# Computed bulk modulus, density and mean nearest-neighbour distance of crystals that contain antimony

The table below holds calculated values of bulk modulus, density and mean nearest-neighbour distance for 10 crystals that contain antimony. All of them come from PBE runs in VASP.

| crystal | bulk modulus (GPa) | density (g/cm³) | mean nearest-neighbour distance (Å) |
|---|---|---|---|
| Nb3Sb (Pm-3n) | 173 | 8.979 | 2.72 |
| InBSbAs (P3m1) | 62 | 5.646 | 2.30 |
| AlInBiSb (R3m) | 38 | 5.623 | 2.76 |
| AlGaBiSb (Pmm2) | 42 | 5.587 | 2.73 |
| In4SbAs3 (P-43m) | 45 | 5.346 | 2.72 |
| GaIn2Sb2P (Imm2) | 44 | 5.181 | 2.60 |
| Ga4Sb2AsP (P-42m) | 54 | 5.020 | 2.51 |
| NaLaSbI (P4/mmm) | 33 | 4.860 | 3.24 |
| Na2NbSbO6 (Fm-3m) | 172 | 4.760 | 2.14 |
| GaAlSb2 (P3m1) | 47 | 4.690 | 2.69 |

Across these crystals, the mean nearest-neighbour distance does not follow the density in any clear way. Na2NbSbO6 and GaAlSb2 have nearly the same density (4.760 g/cm³ and 4.690 g/cm³) but clearly different mean nearest-neighbour distances (2.14 Å and 2.69 Å).

PBE usually gives volumes slightly larger than measured, and so densities slightly too low.